Table of band gap and electron affinity for films with (11-20) faces

This table lists band gap and electron affinity for 14 films with (11-20) faces. All values were calculated with HSE06 in VASP. Geometries were taken from a PBEsol relaxation done beforehand.

```
crystal            crystal structure             film  band gap (eV)  electron affinity (eV)
MgZnO2(11-20)                   P3m1            6.5 Å           3.89                     3.1
SiGe3(11-20)                    P3m1  9.9 Å, H-capped           1.80                     3.1
Zn2SeS(11-20)                    R3m            7.8 Å           3.35                     3.2
HgCdTe2(11-20)                   R3m            4.6 Å           2.31                     3.3
Mg2ZnCdO4(11-20)                P3m1            5.0 Å           3.29                     3.3
TiSiC2(11-20)                   P3m1            4.9 Å           1.22                     3.4
MgCdSe2(11-20)                   R3m            6.4 Å           2.95                     3.5
ZnSiCS(11-20)                    R3m            9.9 Å           1.90                     3.6
Mg3Hg2SeS4(11-20)                R3m            8.2 Å           2.45                     3.9
AlInP2(11-20)                   P3m1            6.0 Å           1.82                     4.2
AlIn2Sb2As(11-20)               P3m1            6.6 Å           0.68                     4.5
InAlSb2(11-20)                   R3m            6.7 Å           0.55                     4.6
InN(11-20)                  wurtzite            7.1 Å           1.30                     4.6
Al2GaSbAs2(11-20)               P3m1            6.2 Å           0.72                     4.8
```

The band gaps mostly run against the electron affinities. A crystal with a larger electron affinity usually has a smaller band gap. MgCdSe2(11-20) and SiGe3(11-20) are one exception to this. The electron affinity of MgCdSe2(11-20) is larger (3.5 eV against 3.1 eV). Its band gap is larger (2.95 eV against 1.80 eV).